# Calculated Young's modulus and elastic constant C12 for crystals of the Cu3Au type

For 8 crystals of the Cu3Au type, the Young's modulus and elastic constant C12 were calculated with PET-OMAD-S in UPET. The results are listed in the table below.

```
crystal,Young's modulus (GPa),C12 (GPa)
V3Ag,70,163
ScIn3,70,47
Li3As,33,37
LaBi3,28,48
LaSn3,45,54
TaRu3,326,236
ZrIr3,378,192
NiCu3,155,147
```

- As a rule, a higher elastic constant C12 goes with a higher Young's modulus, though not in every case.
- LaSn3 and ScIn3 run against this tendency. Although the elastic constant C12 of LaSn3 is higher, 54 GPa as against 47 GPa, its Young's modulus (45 GPa) is lower than that of ScIn3 (70 GPa).
- Of the crystals listed, TaRu3 has the highest elastic constant C12, 236 GPa, and Li3As has the lowest, 37 GPa.